Table of density and volume per atom: elemental crystals

Below are density and volume per atom of 12 elemental crystals, all computed with PBE in VASP 6.6.1.

| crystal | density (g/cm³) | volume per atom (Å³) |
|---|---|---|
| Ru (P3_121) | 10.62 | 15.8 |
| W (I4/mmm) | 18.48 | 16.5 |
| Ag (P2_1/m) | 10.06 | 17.8 |
| Pd (Ia-3) | 8.64 | 20.4 |
| As (Pmmn) | 6.03 | 20.6 |
| Te (fcc) | 7.52 | 28.2 |
| Te (P4/mmm) | 6.47 | 32.8 |
| I (Pm-3n) | 5.91 | 35.7 |
| Br (Fmmm) | 2.90 | 45.7 |
| Te (P1) | 4.57 | 46.4 |
| Br (P-1) | 2.79 | 47.5 |
| Sr (I4_1/amd) | 2.62 | 55.6 |

As volume per atom rises, density mostly falls. Against this tendency, the volume per atom of W exceeds that of Ru (16.5 Å³ against 15.8 Å³), while its density is higher: 18.48 g/cm³ against 10.62 g/cm³. W is denser than Ru despite its larger volume per atom, because its atoms are heavier on average: 183.8 u against 101.1 u. Density is the mean atomic mass divided by the volume per atom, so the heavier atoms outweigh the extra room. Of all entries, Sr has the largest volume per atom (55.6 Å³) and Ru the smallest (15.8 Å³).